I ran LDA calculations in SIESTA 5.4.2 on 8 crystals of space group C222 that contain germanium, and the table below collects their density, lattice parameter b and lattice parameter c. The column for mean atomic mass is derived from each formula, not computed.

```
crystal      density (g/cm³)  b (Å)  mean atomic mass (u)   c (Å)
NbMo2Ge6               8.838   8.35                    80  6.6940
Ti2NbGe6               7.491   8.44                    69  6.7195
Ta2NbGe6              10.528   8.51                    99  6.7205
Zr2NbGe6               7.809   8.73                    79  6.9033
Si2GeO6                2.919   8.87                    25  5.6448
Ge2SnO6                3.778   9.42                    40  6.2078
Ge2BiSb3Se8            6.213  11.17                    97  8.0375
Ge2Se6C                3.929  12.18                    70  7.0823
```

On the whole, a higher density mostly comes with a smaller lattice parameter b here. Ge2BiSb3Se8 and Si2GeO6 do not fit the tendency. With 6.213 g/cm³ against 2.919 g/cm³, Ge2BiSb3Se8 has the higher density, while its lattice parameter b of 11.17 Å is larger than the 8.87 Å of Si2GeO6. For the 4 entries that contain niobium, the mean lattice parameter b comes to 8.51 Å. For the others it is 10.41 Å. Ge2Se6C has the largest lattice parameter b here (12.18 Å), while NbMo2Ge6 has the smallest (8.35 Å). LDA usually gives volumes slightly smaller than measured, and so densities slightly too high.